The change in volume per atom, maximum gap near the Fermi level and distance to the site's neighbours given here for 18 point defects in crystals that contain calcium came from r2SCAN calculations run in VASP 6.6.1.

```
crystal,crystal structure,defect,change in volume (%),max. gap near the Fermi level (eV),mean distance to neighbours (Å)
CaLa2RuO6,R-3,"Fe-doped, cell of 40 atoms",-1.5,0.48,1.917
Ca2Mg4Bi3As,P3m1,8.33% In,1.0,0.55,3.268
CaCd2P2,P-3m1,25% S,1.6,0.59,2.863
Ca2Ge,Pnma,25% As,-0.1,0.86,3.226
CaZn2As2,P-3m1,"Mg-doped, cell of 30 atoms",1.0,0.89,2.594
Ca3GeS,Pnma,25% N,-4.8,0.96,2.472
CaCrF4,I4/mcm,"O-doped, cell of 24 atoms",-2.3,1.06,1.900
CaZn2O3,P3m1,"Ga-doped, cell of 24 atoms",1.1,1.45,1.920
SrCa4S5,R-3m,"As-doped, cell of 30 atoms",1.2,1.62,2.954
CaMoO4,I4_1/a,12.5% N,1.6,1.77,1.840
CaH2CClO3,C2/m,"Se-doped, cell of 32 atoms",1.6,2.00,2.246
CaCd2C3N6,C2/m,8.33% O,3.0,2.57,1.218
CaB2S4,Cccm,"Na-doped, cell of 42 atoms",0.0,2.58,2.984
CaZrO3,cubic perovskite,12.5% Nb,-1.0,3.45,2.005
CaSiO3,cubic perovskite,"Bi-doped, cell of 40 atoms",9.1,3.49,2.044
SrCa2F6,I4/mmm,25% In,1.7,3.94,2.434
CaMgC2O6,R-3,"B-doped, cell of 40 atoms",0.6,5.35,1.357
CaMgF4,P4/mmm,"Sc-doped, cell of 24 atoms",-1.6,6.99,2.255
```

Of all entries, Bi-doped CaSiO3 had the largest change in volume per atom, at 9.1 %, and Ca3GeS with 25% N the smallest, at −4.8 %. The maximum gap near the Fermi level and the change in volume per atom showed no clear relation in this table. Although CaZrO3 with 12.5% Nb and Bi-doped CaSiO3 were close in maximum gap near the Fermi level, at 3.45 eV and 3.49 eV, their changes in volume per atom of −1.0 % and 9.1 % were clearly apart.